Calculated effective electron masses for crystals of space group R3m

This table holds calculated effective electron masses for 11 crystals of space group R3m. The method was LAK, and the program VASP. The structures used were those relaxed previously with PBEsol, a separate method. The mean atomic mass requires no calculation of the kind described here. It is fixed by the formula.

\begin{tabular}{lrr}
\hline
crystal & mean atomic mass (u) & electron mass (mₑ) \\
\hline
Cs2GeSnI6 & 121.9 & 0.07 \\
GaIn3P4 & 67.3 & 0.15 \\
MnZn4Se5 & 71.1 & 0.15 \\
MgZn3Cd3Se7 & 79.3 & 0.15 \\
Cd5SeS4 & 76.9 & 0.17 \\
Ga5SbAs2P2 & 68.2 & 0.17 \\
Mg5SeS4 & 32.9 & 0.28 \\
Si7Ge2Sn & 46.1 & 0.29 \\
B2PN & 16.7 & 0.42 \\
TiCdP2 & 55.6 & 1.06 \\
BaTiO3 & 46.6 & 1.15 \\
\hline
\end{tabular}

A higher mean atomic mass mostly goes together with a smaller effective electron mass in this table. An exception is found in TiCdP2 and Mg5SeS4: the mean atomic mass of TiCdP2 is higher (55.6 u against 32.9 u), but its effective electron mass of 1.06 mₑ is larger than the 0.28 mₑ of Mg5SeS4. The largest effective electron mass in the table is that of BaTiO3, at 1.15 mₑ, and the smallest is that of Cs2GeSnI6, at 0.07 mₑ. The mean atomic mass of Si7Ge2Sn is 46.1 u and that of BaTiO3 is 46.6 u, almost equal. Their effective electron mass, however, differs clearly: 0.29 mₑ against 1.15 mₑ.

Not all of these crystals are known to be obtainable. Such calculations cannot decide this, and some exist only in calculation.